Computed density of states near the Fermi level, distance to the site's neighbours and change in volume per atom: point defects in crystals that contain titanium

The table lists density of states near the Fermi level, distance to the site's neighbours and change in volume per atom for 16 point defects in crystals that contain titanium, calculated with HISS in the unnamed plane-wave code.

| crystal | crystal structure | defect | DOS within 0.4 eV of the Fermi level (states/eV per atom) | mean distance to neighbours (Å) | change in volume (%) |
|---|---|---|---|---|---|
| Ti | hcp | La-doped, cell of 36 atoms | 0.64 | 3.01 | 2.32 |
| TiAl3 | I4/mmm | 4.17% In | 0.27 | 2.86 | 1.48 |
| TiAl2 | I4_1/amd | Hg-doped, cell of 24 atoms | 0.30 | 2.84 | 1.35 |
| Ti10Ga6C | P-31m | Zn-doped, cell of 51 atoms | 0.56 | 2.82 | 0.05 |
| TiPt3 | P6_3/mmc | Hf-doped, cell of 32 atoms | 0.20 | 2.79 | 0.96 |
| Ti5Si3 | P6_3/mcm | Sb-doped, cell of 48 atoms | 0.39 | 2.78 | 1.18 |
| Ti2Cu | I4/mmm | 11.1% Ni | 0.35 | 2.75 | -0.70 |
| TiSi | Pnma | Sb-doped, cell of 32 atoms | 0.31 | 2.75 | 2.89 |
| Ti10Si3Ge3 | P-62m | Ga-doped, cell of 32 atoms | 0.39 | 2.74 | 0.56 |
| Ti5Se4 | I4/m | Te-doped, cell of 27 atoms | 0.48 | 2.74 | 1.49 |
| TiAlCu2 | Heusler | Cd-doped, cell of 32 atoms | 0.29 | 2.66 | 1.10 |
| TiCr2 | cubic Laves | Mo-doped, cell of 24 atoms | 0.38 | 2.47 | 1.79 |
| TiCo2 | cubic Laves | Cu-doped, cell of 24 atoms | 0.75 | 2.32 | 1.34 |
| TiN | rock salt | Pt-doped, cell of 54 atoms | 0.25 | 2.30 | 1.36 |
| Ti2AlC | P6_3/mmc | Hf-doped, cell of 32 atoms | 0.26 | 2.20 | 1.43 |
| Ti2O | CdI2 type | 11.1% N | 0.22 | 2.09 | 0.11 |

Sorting by the density of states near the Fermi level gives no clear trend in the change in volume per atom. With 2.89 %, Sb-doped TiSi tops the table in change in volume per atom. At the bottom is Ti2Cu with 11.1% Ni, with -0.70 %.